# Minimum optical phonon frequency and formation energy, calculated for crystals that contain tin

For 8 crystals that contain tin, minimum optical phonon frequency and formation energy were calculated with PBEsol in the unnamed code, and the table gives the results.

<table>
<tr><th>crystal</th><th>min. optical phonon at Γ (cm⁻¹)</th><th>formation energy (eV/atom)</th></tr>
<tr><td>Ti2SnPb3O9 (P4/mmm)</td><td>-172.6</td><td>-2.045</td></tr>
<tr><td>PdPt2Sn6 (P-3m1)</td><td>41.6</td><td>-0.466</td></tr>
<tr><td>InCuAuSn (P3m1)</td><td>91.9</td><td>-0.148</td></tr>
<tr><td>LaScSn (I4/mmm)</td><td>62.3</td><td>-0.679</td></tr>
<tr><td>Ge2SnS3 (P-3m1)</td><td>-74.0</td><td>-0.336</td></tr>
<tr><td>CuPdSn2 (P-3m1)</td><td>120.0</td><td>-0.313</td></tr>
<tr><td>BeAu2SnS4 (I-4)</td><td>-36.3</td><td>-0.321</td></tr>
<tr><td>Ti12In2SiSn (P-6m2)</td><td>89.6</td><td>-0.292</td></tr>
</table>

The highest minimum optical phonon frequency is that of CuPdSn2, at 120.0 cm⁻¹, and the lowest is that of Ti2SnPb3O9, at -172.6 cm⁻¹. Where the minimum optical phonon frequency is higher, the formation energy is mostly higher too. The tendency fails for LaScSn and Ge2SnS3: minimum optical phonon frequency 62.3 cm⁻¹ against -74.0 cm⁻¹, formation energy -0.679 eV/atom against -0.336 eV/atom. The crystal with the higher minimum optical phonon frequency, LaScSn, has the lower formation energy. Phonon frequencies below zero in the table are imaginary ones. Their presence means the structure does not hold in this form.